### Computed band gap, lattice parameter a and density: crystals of space group I-4m2 that contain arsenic

In this example we computed the band gap, lattice parameter a and density of 8 crystals of space group I-4m2 that contain arsenic. Every calculation used PBE+D3(BJ) and was run in VASP.

| crystal | band gap (eV) | a (Å) | density (g/cm³) |
|---|---|---|---|
| GaIn2SbAs2 | 0.0 | 4.32 | 5.5 |
| Al3SbAs2 | 1.2 | 4.13 | 3.9 |
| Al2InAs3 | 1.1 | 4.11 | 4.4 |
| Al2Ga2InAs5 | 0.6 | 4.07 | 4.7 |
| Al2GaAs3 | 1.3 | 4.02 | 4.2 |
| GaIn2As2N | 0.0 | 3.97 | 5.8 |
| Al3As2P | 1.4 | 3.96 | 3.3 |
| Al2BAs3 | 0.8 | 3.76 | 4.1 |

When we sorted the crystals by band gap, the density mostly went the other way: where the band gap was larger, the density was usually lower. Not all crystals followed this. Compared with Al2BAs3, Al2InAs3 had a larger band gap, 1.1 eV against 0.8 eV, and still a higher density, 4.4 g/cm³ against 4.1 g/cm³. It was also useful to average by group. For the 4 crystals that contain indium, the mean band gap came to 0.4 eV, compared with 1.2 eV for the remaining crystals.